Below you find the formation energy and lattice parameter c for 18 crystals of space group Pbcn that contain oxygen. The numbers are calculated values. We used MACE-MPA-0 in MACE.

\begin{tabular}{lrr}
\hline
crystal & formation energy (eV/atom) & c (Å) \\
\hline
TiO2 & -3.174 & 4.930 \\
ScTaO4 & -3.294 & 5.047 \\
Al2O3 & -3.079 & 4.972 \\
PbO2 & -0.994 & 5.557 \\
ZnTe2O5 & -1.305 & 6.095 \\
GeO2 & -1.749 & 4.836 \\
La2O3 & -3.556 & 6.281 \\
Y2O3 & -3.641 & 5.930 \\
SnO2 & -1.810 & 5.288 \\
Ga2O3 & -1.939 & 5.169 \\
LaSbO4 & -2.576 & 5.191 \\
In2O3 & -1.700 & 5.694 \\
TaAlO4 & -3.097 & 4.809 \\
HfO2 & -3.716 & 5.250 \\
NbAlO4 & -2.900 & 4.822 \\
Sc2O3 & -3.636 & 5.523 \\
YTaO4 & -3.263 & 5.209 \\
SiO2 & -2.716 & 4.522 \\
\hline
\end{tabular}

In this table, the lattice parameter c and the formation energy show no clear relation.